Computed surface energy and mean nearest-neighbour distance of films that contain carbon

The table lists the surface energy and mean nearest-neighbour distance of 17 films that contain carbon. I calculated all values with PET-OMAD-S in UPET.

\begin{tabular}{lrrrr}
\hline
crystal & crystal structure & film & surface energy (J/m²) & mean nearest-neighbour distance (Å) \\
\hline
KSeCN(010) & Pbcm & 6.7 Å & 0.150 & 1.7238 \\
BaCSNCl(010) & P2\_1/m & 4.6 Å & 0.189 & 1.9369 \\
Si3C(11-20) & R3m & 6.7 Å & 1.053 & 1.9832 \\
ZrSiC2(11-20) & R3m & 9.9 Å & 1.241 & 1.9356 \\
Zr2CN(110) & P4/mmm & 9.3 Å & 1.587 & 2.2335 \\
Si3Ge2C3(110) & Fmm2 & 7.1 Å & 1.705 & 1.9370 \\
ZrC(001) & rock salt & 4.7 Å & 1.764 & 2.1985 \\
Hf2TaC3(100) & C2/m & 20.4 Å & 1.858 & 2.2217 \\
MoSiC2(11-20) & R3m & 7.8 Å & 2.145 & 1.8771 \\
NbMo2CN2(11-20) & P3m1 & 5.8 Å & 2.685 & 2.0569 \\
Zr5CN4(100) & C2/m & 18.7 Å & 2.863 & 2.2163 \\
Ta2Nb4C3(110) & C2/m & 11.9 Å & 2.988 & 2.1369 \\
Zr3MoC4(010) & C2/m & 8.1 Å & 3.045 & 2.1457 \\
ZrTiW2C4(010) & C2/m & 6.2 Å & 3.175 & 2.0655 \\
LiBC5(010) & Amm2 & 11.5 Å & 3.598 & 1.5211 \\
V2C(11-20) & CdI2 type & 7.1 Å & 3.636 & 1.9641 \\
ZrTa2C3(10-10) & P-3m1 & 11.0 Å & 4.023 & 2.1285 \\
\hline
\end{tabular}

Knowing the mean nearest-neighbour distance of a crystal in this set says little about its surface energy. At the top of the mean nearest-neighbour distance range is Zr2CN(110) with 2.2335 Å, and at the bottom is LiBC5(010) with 1.5211 Å. A pair with almost equal mean nearest-neighbour distance is Si3Ge2C3(110) and V2C(11-20), at 1.9370 Å and 1.9641 Å. Their surface energy differs clearly, at 1.705 J/m² and 3.636 J/m².